The table lists 6 crystals that contain tungsten with their volume per atom and density. All values were calculated with PBE in the unnamed plane-wave code.

| crystal | volume per atom (Å³) | density (g/cm³) |
|---|---|---|
| Ta2CrWN2 (P4mm) | 11.873 | 14.585 |
| W5Mo2C7 (Cm) | 10.492 | 13.511 |
| WSi2 (P6/mmm) | 14.113 | 9.414 |
| Zr3Al2W3C4 (P-3m1) | 13.850 | 9.264 |
| TiCo2WO8 (Amm2) | 13.209 | 5.003 |
| Li6WSiTe8 (P-42m) | 36.553 | 3.618 |

- As a rule, the volume per atom is smaller where the density is higher. The rule does not always hold.
- Among the departures from this tendency is WSi2. Its density of 9.414 g/cm³ exceeds the 5.003 g/cm³ of TiCo2WO8, whereas its volume per atom (14.113 Å³) is larger than the 13.209 Å³ found for TiCo2WO8.
- Density equals mean atomic mass divided by volume per atom. For WSi2 the volume per atom is larger than for TiCo2WO8. But the mean atomic mass is also larger, 80.0 u against 39.8 u. The mass wins, and WSi2 is denser.
- The volume per atom is largest for Li6WSiTe8 (36.553 Å³) and smallest for W5Mo2C7 (10.492 Å³).